Maximum shift of a host atom and defect formation energy in a set of point defects in crystals that contain calcium

This table holds calculated maximum shift of a host atom and defect formation energy for 8 point defects in crystals that contain calcium. The method was PET-MAD-S 1.6, run in UPET.

| crystal | crystal structure | defect | max. shift of a host atom (Å) | defect formation energy (eV) |
|---|---|---|---|---|
| CaPt2 | cubic Laves | Pt vacancy, cell of 23 atoms | 0.036 | 0.915 |
| CaLiMg2 | P4/mmm | Li-on-Mg antisite, cell of 32 atoms | 0.053 | 0.141 |
| CaNbPd6 | P4/mmm | Pd vacancy (next to 4 Nb and 8 Pd), cell of 31 atoms | 0.079 | 2.149 |
| CaGa2P2 | P6_3/mmc | Ga-on-P antisite, cell of 30 atoms | 0.098 | 2.210 |
| CaAg | Cmcm | Ag-on-Ca antisite, cell of 24 atoms | 0.163 | 0.603 |
| Ca3SnO | Pm-3m | Ca vacancy, cell of 34 atoms | 0.198 | 2.163 |
| Ca2Cu6P5 | I4/mmm | P vacancy (site 3 of 3), cell of 25 atoms | 0.205 | 1.518 |
| BaCaGa4P4 | P-3m1 | Ca interstitial, cell of 31 atoms | 0.267 | -0.178 |

Sorting by defect formation energy does not sort by maximum shift of a host atom. In this set they seem unrelated. Of all the crystals here, the Ca interstitial in BaCaGa4P4 has the largest maximum shift of a host atom: 0.267 Å. At the other end sits the Pt vacancy in CaPt2, with 0.036 Å. Compare the Pd vacancy in CaNbPd6 and the Ca vacancy in Ca3SnO. The defect formation energy is nearly equal, 2.149 eV against 2.163 eV, but the maximum shift of a host atom is not: 0.079 Å for the Pd vacancy in CaNbPd6, 0.198 Å for the Ca vacancy in Ca3SnO. 3 crystals in the table contain phosphorus. Their mean maximum shift of a host atom is 0.190 Å. The rest average 0.106 Å.